Films that contain oxygen compared by mean nearest-neighbour distance, band gap, ionisation energy and electron affinity

We take 13 films that contain oxygen and compare their mean nearest-neighbour distance, band gap, ionisation energy and electron affinity, calculated with PBE using VASP 6.6.1.

| crystal | crystal structure | film | mean nearest-neighbour distance (Å) | band gap (eV) | ionisation energy (eV) | electron affinity (eV) |
|---|---|---|---|---|---|---|
| CsKO(11-20) | – | 8 Å, K at the surface | 2.54 | 0.4 | 1.9 | 1.423 |
| Y2Si3N4O3(100) | P-42_1m | 11.5 Å | 1.76 | 1.6 | 4.5 | 2.911 |
| ZrHfO4(010) | Pmmn | 5.4 Å | 2.06 | 2.6 | 4.9 | 2.303 |
| BaCO3(11-20) | R3m | 8.1 Å | 1.59 | 3.8 | 5.0 | 1.242 |
| MgZn3O4(10-10) | – | 11 Å, Mg at the surface | 1.95 | 1.2 | 5.1 | 3.912 |
| Zn2CdO3(110) | – | 10 Å, Cd at the surface | 2.01 | 0.4 | 5.3 | 4.909 |
| LaLuO3(100) | Pnma | 9.0 Å | 2.19 | 3.1 | 5.3 | 2.205 |
| Zr5Se2O8(001) | – | 14 Å, Se at the surface | 2.15 | 1.7 | 6.2 | 4.503 |
| MgAlGaO4(11-20) | R3m | 4.8 Å | 1.84 | 2.7 | 6.4 | 3.748 |
| HfGeO4(001) | I4_1/a | 5.3 Å | 1.85 | 3.2 | 7.4 | 4.139 |
| GeO2(010) | Pbcn | 13.5 Å | 1.86 | 1.3 | 7.7 | 6.429 |
| TiO2(100) | Pbcn | 9.2 Å | 1.85 | 2.4 | 7.8 | 5.393 |
| SnSiO4(110) | I4_1/amd | 4.6 Å | 1.75 | 1.7 | 7.9 | 6.154 |

Sort by ionisation energy and the electron affinity mostly climbs along, though a few crystals step out of line. Compare MgAlGaO4(11-20) and Zn2CdO3(110). The ionisation energy of MgAlGaO4(11-20) is higher (6.4 eV against 5.3 eV), but its electron affinity is smaller (3.748 eV against 4.909 eV).

BaCO3(11-20) and Y2Si3N4O3(100) break the trend too: BaCO3(11-20) has the higher ionisation energy, 5.0 eV against 4.5 eV, yet its electron affinity is smaller, 1.242 eV against 2.911 eV. Same ionisation energy roughly, 5.0 eV for BaCO3(11-20) and 5.1 eV for MgZn3O4(10-10), but a clear gap in electron affinity, 1.242 eV against 3.912 eV.